A worked example: mean nearest-neighbour distance and surface energy in films with (11-20) faces that contain oxygen

Each row of the table is one of 12 films with (11-20) faces that contain oxygen, and the columns give the mean nearest-neighbour distance and surface energy. These values were obtained by calculation with SevenNet-0 in SevenNet 0.13.0.

| crystal | crystal structure | film | mean nearest-neighbour distance (Å) | surface energy (J/m²) |
|---|---|---|---|---|
| LaCuO2(11-20) | R-3m | 5.7 Å | 1.924 | 0.70 |
| La2O3(11-20) | P-3m1 | 7.8 Å | 2.307 | 0.87 |
| LaAuO2(11-20) | R-3m | 3.9 Å | 2.059 | 0.51 |
| KCaCO3F(11-20) | P-6m2 | 5.2 Å | 1.794 | 0.42 |
| BaTaSbO6(11-20) | P312 | 8.1 Å | 2.027 | 0.86 |
| Sc2O3(11-20) | P-3m1 | 10.1 Å | 2.036 | 1.45 |
| MgZnO2(11-20) | P3m1 | 8.2 Å | 1.945 | 1.13 |
| GaInCu2O4(11-20) | P-3m1 | 8.0 Å | 1.901 | 0.60 |
| Sr2ScBiO6(11-20) | R-3 | 5.8 Å | 2.117 | 0.82 |
| Mg2ZnO3(11-20) | P-3m1 | 4.5 Å | 2.043 | 2.06 |
| BeO(11-20) | wurtzite | 10.8 Å | 1.611 | 1.27 |
| La2SO2(11-20) | P-3m1 | 8.1 Å | 2.429 | 0.80 |

Start by finding the ends of the range. Mg2ZnO3(11-20) has the highest surface energy in the table, 2.06 J/m², and KCaCO3F(11-20) has the lowest surface energy, 0.42 J/m². Knowing the surface energy of a crystal in this table tells you little about its mean nearest-neighbour distance.